The table below gathers 18 films that contain arsenic and gives their ionisation energy, band gap and electron affinity, all calculated with WC in GPAW. All values refer to crystal structures that were relaxed beforehand with PBEsol.

```
crystal           crystal structure                     film  ionisation energy (eV)  band gap (eV)  electron affinity (eV)
Al2Ga3AsP4(010)                  Cm                    3.9 Å                   5.692           1.88                   3.812
AlAs(10-10)                wurtzite                    6.9 Å                   5.421           1.53                   3.893
Ga3As2P(100)                 Pmn2_1                    4.0 Å                   5.367           1.64                   3.729
Cd2AsCl(11-20)                 P3m1                    6.6 Å                   5.307           0.99                   4.312
B3AsP2(110)                       –  10 Å, As at the surface                   5.211           0.43                   4.779
AgAsO2(001)                      C2                   12.6 Å                   5.165           2.24                   2.927
GaIn2As2P(010)                   Cm                    4.2 Å                   5.161           1.66                   3.501
Ga4AsPN2(11-20)                   –    7 Å, P at the surface                   5.095           0.65                   4.443
GaInAsP(010)                     Pm                   18.3 Å                   5.015           0.91                   4.103
Ga3InSbAs3(010)                  Cm                    6.3 Å                   4.933           0.17                   4.759
Ga2AsN(11-20)                     –   7 Å, As at the surface                   4.932           0.63                   4.301
GaBSbAs(11-20)                  R3m                    7.7 Å                   4.880           0.56                   4.323
InAs(10-10)                wurtzite                   14.9 Å                   4.849           0.39                   4.454
In2AsN(11-20)                   R3m                    5.8 Å                   4.747           0.26                   4.492
Ga3SbAsP(010)                  Imm2                    4.1 Å                   4.662           0.91                   3.752
Ga4SbAsN2(11-20)                  –   7 Å, Sb at the surface                   4.639           0.57                   4.071
In3SbAsP(100)                  Imm2                   10.9 Å                   4.579           0.54                   4.042
SrCd2SbAs(11-20)                  –   9 Å, As at the surface                   3.760           0.45                   3.306
```

At one end of the range stands AgAsO2(001), whose band gap of 2.24 eV is the largest here. At the other end is Ga3InSbAs3(010), with 0.17 eV. Broadly speaking, a larger band gap goes hand in hand with a smaller electron affinity in this table. Not every crystal follows suit. Although Cd2AsCl(11-20) exceeds SrCd2SbAs(11-20) in band gap, with 0.99 eV against 0.45 eV, its electron affinity of 4.312 eV is larger than that of SrCd2SbAs(11-20), which is 3.306 eV. A second exception involves Ga4AsPN2(11-20) and In3SbAsP(100): Ga4AsPN2(11-20) has the larger band gap, 0.65 eV against 0.54 eV, yet its electron affinity is larger, at 4.443 eV compared with 4.042 eV for In3SbAsP(100).